### Computed values of band gap and surface energy, films that contain aluminium

The table below lists 9 films that contain aluminium with their band gap and surface energy. All values were calculated with PBEsol in Quantum ESPRESSO.

```
crystal,crystal structure,film,band gap (eV),surface energy (J/m²)
TaAlCo2(110),P4/mmm,3.9 Å,0.00,2.42
Zr2AlN(10-10),P6_3/mmc,14.0 Å,0.00,2.42
Al4Ni3Pt(110),P4/mmm,6.1 Å,0.00,1.63
AlGaO3(11-20),R3m,9.2 Å,2.28,1.53
LaAlO3(11-20),R-3c,8.0 Å,3.78,1.43
AlNi2AuSb2(11-20),R3m,6.2 Å,0.00,1.07
MgAl4(010),P-1,9.4 Å,0.00,1.00
AlAs(001),rock salt,7.9 Å,0.00,0.61
AlGa2Sb2P(11-20),P3m1,8.4 Å,0.74,0.54
```

In this table, the surface energy and the band gap show no clear relation.